Calculated ionisation energy, electron affinity and band gap for films that contain yttrium

This data set lists the ionisation energy, electron affinity and band gap of 10 films that contain yttrium, all calculated with SCAN in VASP 6.6.1. Structural relaxation was done beforehand with PBE, and the values here were calculated on those structures.

| crystal | crystal structure | film | ionisation energy (eV) | electron affinity (eV) | band gap (eV) |
|---|---|---|---|---|---|
| NaYF4(11-20) | R-3m | 7.9 Å | 8.15 | 1.2 | 6.966 |
| YAlO3(11-20) | R-3c | 10.6 Å | 6.77 | 2.2 | 4.546 |
| YTaO4(100) | I-4m2 | 8.0 Å | 6.88 | 2.9 | 3.957 |
| LaLu2YO6(11-20) | – | 8 Å, Y at the surface | 4.67 | 1.5 | 3.126 |
| YScInN3(010) | – | 7 Å, Y at the surface | 4.05 | 2.5 | 1.566 |
| La2YSc3In3N9(010) | – | 7 Å, La at the surface | 3.45 | 1.9 | 1.557 |
| YAl3N4(100) | C2/m | 19.8 Å | 3.74 | 2.3 | 1.393 |
| YSc3Al2In3N9(010) | – | 7 Å, Al at the surface | 4.87 | 3.8 | 1.048 |
| YSc3Ga2In3N9(010) | – | 7 Å, Ga at the surface | 4.83 | 4.2 | 0.619 |
| YN(110) | rock salt | 8.7 Å | 2.69 | 2.5 | 0.200 |

- NaYF4(11-20) has the largest band gap in this set, 6.966 eV, while YN(110) has the smallest, 0.200 eV.
- The band gap and the ionisation energy tend to go together in this table: a larger band gap usually comes with a higher ionisation energy.
- Compare YScInN3(010) with YSc3Al2In3N9(010). Although YScInN3(010) has the larger band gap (1.566 eV, against 1.048 eV for YSc3Al2In3N9(010)), its ionisation energy of 4.05 eV is lower than the 4.87 eV of YSc3Al2In3N9(010).
- The 6 crystals that contain nitrogen have a mean band gap of 1.064 eV, and the others one of 4.649 eV.